The table below lists degrees of spin polarisation near the Fermi level for 10 crystals that contain cobalt, calculated with LDA in FLEUR. All structures had first been relaxed using PBE. The mean atomic mass column comes from the formulas, not from the calculations.

```
crystal             mean atomic mass (u)  degree of spin polarisation (%)
Co2AgSn (F-43m)                    86.11                             72.3
Co2Cu3AgSn2 (Amm2)                 81.72                             15.6
CoRu (CsCl type)                   80.00                             53.5
CoPdGe (P3m1)                      79.33                             27.5
CoNi3Pd2 (Amm2)                    74.64                             75.0
Co2NiAg (P4/mmm)                   71.11                             80.1
HfTiCoSi2 (I-4m2)                  68.29                              6.0
Fe2Co3Ni3 (Pmmm)                   58.07                             53.9
FeCoNi (I4mm)                      57.82                             65.0
MnCoNi2 (Pmmm)                     57.81                              1.8
```

Across these crystals, the mean atomic mass does not follow the degree of spin polarisation near the Fermi level in any obvious way. A pair close in degree of spin polarisation near the Fermi level but not in mean atomic mass is CoRu and Fe2Co3Ni3: degree of spin polarisation near the Fermi level 53.5 % and 53.9 %, mean atomic mass 80.00 u and 58.07 u.